For 10 crystals that contain tantalum, the volume per atom and density were computed with PBE, using VASP. The results are given in the table. The mean atomic mass is included for reference. It is fixed by the formula, not computed.

| crystal | volume per atom (Å³) | density (g/cm³) | mean atomic mass (u) |
|---|---|---|---|
| TaNbB4 (Immm) | 9.252 | 9.49 | 53 |
| Ta3Nb4N7 (I4/mmm) | 10.814 | 11.11 | 72 |
| HfTa2Nb4N7 (C2/m) | 10.953 | 10.94 | 72 |
| Hf3Ta2NbC6 (C2/m) | 11.824 | 12.43 | 89 |
| TiTaSi2 (P2_1/m) | 15.127 | 7.82 | 71 |
| TiTaAl2 (P4/mmm) | 16.411 | 7.15 | 71 |
| Ta3Nb3As2P4 (Cm) | 16.492 | 9.19 | 91 |
| TiTa (P4/mmm) | 17.911 | 10.61 | 114 |
| Ta2SbPS2 (Cm) | 19.557 | 8.19 | 96 |
| HfTa (CsCl type) | 20.022 | 14.90 | 180 |

Crystals with a higher mean atomic mass mostly have a larger volume per atom as well, though this is a tendency and not a strict rule. The trend does not hold for Ta3Nb4N7 and TiTaSi2. The mean atomic mass is 72 u for Ta3Nb4N7 and 71 u for TiTaSi2, while the volume per atom is 10.814 Å³ and 15.127 Å³ respectively, so the volume per atom of Ta3Nb4N7 is smaller. HfTa2Nb4N7 is a further exception. Its mean atomic mass is higher than that of TiTaAl2 (72 u against 71 u), yet its volume per atom is smaller than that of TiTaAl2 (10.953 Å³ against 16.411 Å³). HfTa has the largest volume per atom in the table (20.022 Å³), and TaNbB4 the smallest (9.252 Å³).